For 7 crystals that contain aluminium, we calculated shear modulus, band gap, birefringence and electronic permittivity with r2SCAN, using the unnamed plane-wave code. The results are given in the following table.

```
crystal,shear modulus (GPa),band gap (eV),"birefringence, extraordinary less ordinary index",electronic relative permittivity
ScAl3O6 (R-3),123.5,5.6,-0.114,3.32
ScAlO3 (R3c),109.9,5.3,-0.059,3.91
Al2O3 (R-3c),165.0,7.1,-0.009,3.06
Al3AsP2 (P3m1),49.3,1.7,0.001,7.60
ScAl3Ga2N6 (P3m1),93.6,3.2,0.002,5.02
ZnAl2Se4 (I-4),27.5,2.9,0.004,5.64
Al5GaN6 (P31m),129.4,4.4,0.043,4.38
```

Of all entries, ZnAl2Se4 shows the lowest shear modulus, 27.5 GPa, and Al2O3 the highest, 165.0 GPa. When the crystals are compared pairwise, the one with the higher shear modulus mostly has the larger band gap too.

Not every pair follows the rule. For Al3AsP2 the shear modulus is 49.3 GPa and for ZnAl2Se4 it is 27.5 GPa, yet the band gap of Al3AsP2 (1.7 eV) is smaller than that of ZnAl2Se4 (2.9 eV). The mean shear modulus is 75.0 GPa for the crystals outside the group of 3 that contain oxygen, and 132.8 GPa within that group.